## Table of band gap and volume per atom for crystals that contain barium

The values in the following table are the band gap and volume per atom of 13 crystals that contain barium. I obtained them from PBE calculations carried out in VASP. Not all of these crystals need be possible to make, and calculations of this kind cannot settle the question. Some exist only on paper.

```json
[
  {"crystal": "BaAl2PbO6 (P4/mmm)", "band gap (eV)": 0.000, "volume per atom (Å³)": 11.584},
  {"crystal": "BaMgZrHfO6 (Pmmm)", "band gap (eV)": 1.875, "volume per atom (Å³)": 14.322},
  {"crystal": "BaSr2Hf3O9 (P-3m1)", "band gap (eV)": 3.680, "volume per atom (Å³)": 14.367},
  {"crystal": "Ba2TaInO6 (P4/mmm)", "band gap (eV)": 0.807, "volume per atom (Å³)": 14.922},
  {"crystal": "Ba2CaOsO6 (Fm-3m)", "band gap (eV)": 0.000, "volume per atom (Å³)": 15.036},
  {"crystal": "Ba3CaNb2O9 (P-3m1)", "band gap (eV)": 2.845, "volume per atom (Å³)": 15.051},
  {"crystal": "BaSrNbO4 (I4mm)", "band gap (eV)": 0.000, "volume per atom (Å³)": 15.732},
  {"crystal": "BaSrCu4O4 (I-4m2)", "band gap (eV)": 1.724, "volume per atom (Å³)": 16.141},
  {"crystal": "BaGaAgF6 (P312)", "band gap (eV)": 2.684, "volume per atom (Å³)": 17.784},
  {"crystal": "Ba3CdO4 (Pm-3m)", "band gap (eV)": 0.000, "volume per atom (Å³)": 20.395},
  {"crystal": "BaTiS3 (P6_3/mmc)", "band gap (eV)": 0.000, "volume per atom (Å³)": 23.464},
  {"crystal": "Ba3Mg2Hf3Bi10 (Amm2)", "band gap (eV)": 0.000, "volume per atom (Å³)": 30.814},
  {"crystal": "Ba2SnPbS4 (P2_1)", "band gap (eV)": 1.285, "volume per atom (Å³)": 31.201}
]
```

The volume per atom ranges from 11.584 Å³ for BaAl2PbO6 to 31.201 Å³ for Ba2SnPbS4. I find no clear connection between volume per atom and band gap among these crystals. With volumes per atom of 15.036 Å³ and 15.051 Å³, Ba2CaOsO6 and Ba3CaNb2O9 are almost alike in this respect. Their band gaps, 0.000 eV and 2.845 eV, are not.